## Results for point defects in crystals that contain arsenic: change in volume per atom and distance to the site's neighbours

Runs in MACE 0.3.16 with MACE-MPA-0 gave the change in volume per atom and distance to the site's neighbours of the 8 point defects in crystals that contain arsenic listed in the table.

| crystal | crystal structure | defect | change in volume (%) | mean distance to neighbours (Å) |
|---|---|---|---|---|
| GaAl3As4 | Cm | Si-doped, cell of 32 atoms | -1.268 | 2.41 |
| Al6Sb3As2P | P3m1 | Si-doped, cell of 48 atoms | -1.166 | 2.42 |
| GaAs | I-4m2 | 12.5% Si, −2% biaxial strain in the (001) plane | -1.145 | 2.43 |
| MgSnAsP | I2_12_12_1 | S-doped, cell of 32 atoms | -1.006 | 2.61 |
| Al3In3As5P | P3m1 | Fe-doped, cell of 36 atoms | -0.325 | 2.46 |
| Al5AsP4 | R3m | S-doped, cell of 30 atoms | -0.311 | 2.47 |
| GaIn2SbAs2 | P3m1 | 12.5% Sn | 0.656 | 2.70 |
| Ga2CuAsSe2 | I-4m2 | Br-doped, cell of 30 atoms | 1.150 | 2.75 |

- The largest change in volume per atom in the table was found for Br-doped Ga2CuAsSe2, at 1.150 %. The smallest change in volume per atom was that of Si-doped GaAl3As4, at -1.268 %.
- The table showed a tendency for the change in volume per atom to be larger in crystals whose distance to the site's neighbours was larger.
- S-doped MgSnAsP and Fe-doped Al3In3As5P were one exception. Although S-doped MgSnAsP had the larger distance to the site's neighbours (2.61 Å, against 2.46 Å for Fe-doped Al3In3As5P), its change in volume per atom of -1.006 % was smaller than the -0.325 % of Fe-doped Al3In3As5P.